### Computed defect formation energy and gap between filled and empty levels across point defects in crystals that contain germanium

The defect formation energy and gap between filled and empty levels of 9 point defects in crystals that contain germanium were computed in ABINIT 10.8.3 at the PBEsol level and are listed here.

```
crystal,crystal structure,defect,defect formation energy (eV),gap between filled and empty levels (eV)
Si7Ge,R3m,"Si vacancy (site 3 of 7), cell of 31 atoms",2.5,0.0
Ge2SiN4,Cc,"N vacancy (site 2 of 4), cell of 27 atoms",3.5,0.0
Ge3N4,I-43d,"Li interstitial, cell of 29 atoms",2.3,0.0
Si2GeO6,C2,"Li interstitial, cell of 37 atoms",0.0,0.0
Si5GeSn2,Pmm2,"Si-on-Ge antisite, cell of 32 atoms",0.0,0.1
HfSi4GeN8,I-4,"Ge interstitial, cell of 29 atoms",5.0,0.5
SiGe2SnO8,Immm,"O vacancy (next to 2 Ge and 1 Sn), cell of 35 atoms",3.7,1.9
Si3GeO8,Cmmm,"O vacancy (site 2 of 3), cell of 23 atoms",5.3,3.0
Hf2SiGeO8,I-4,"O vacancy (next to 1 Ge), cell of 23 atoms",4.0,3.1
```

Of the crystals listed, 4 contain oxygen. Their mean gap between filled and empty levels is 2.0 eV, while that of the others is 0.1 eV. Where the defect formation energy is higher, the gap between filled and empty levels is usually larger too. The Si vacancy in Si7Ge and the Si-on-Ge antisite in Si5GeSn2 run against this tendency: the Si vacancy in Si7Ge has the higher defect formation energy (2.5 eV against 0.0 eV), yet its gap between filled and empty levels is smaller, 0.0 eV against 0.1 eV. The defects are neutral. Their energies refer to atoms exchanged with the pure elements.